Collected here are the net spin moments per atom of 13 crystals of three elements, as obtained from r2SCAN calculations in GPAW. Prior to the calculations reported here, each structure was relaxed with rev-vdW-DF2. Derived from the formula alone, the mean atomic mass is not a calculated result.

| crystal | structure | mean atomic mass (u) | net moment per atom (μB) |
|---|---|---|---|
| FePS3 | C2/m | 36.60 | 0.00 |
| MnPS3 | C2/m | 36.42 | 0.00 |
| MnBiS3 | C2/m | 72.02 | 0.00 |
| BiFeO3 | P4mm | 62.56 | 0.00 |
| Mn2PBr | R3m | 55.19 | 0.14 |
| VMoTe4 | P-6m2 | 109.55 | 0.17 |
| V2Ge2O5 | P-3m1 | 36.35 | 0.26 |
| V2TeS3 | P3m1 | 54.28 | 0.31 |
| NiH2O2 | P-3m1 | 18.54 | 0.40 |
| CrPS4 | C2/m | 35.20 | 0.50 |
| FeNiSe2 | P-4m2 | 68.12 | 0.82 |
| CrTeSe | P3m1 | 86.19 | 0.82 |
| Co2OF2 | C2/m | 34.37 | 1.20 |

As far as this table shows, the net spin moment per atom cannot be told from the mean atomic mass. Averaged over the 3 crystals that contain manganese, the net spin moment per atom is 0.05 μB. For the remaining crystals the mean is 0.45 μB.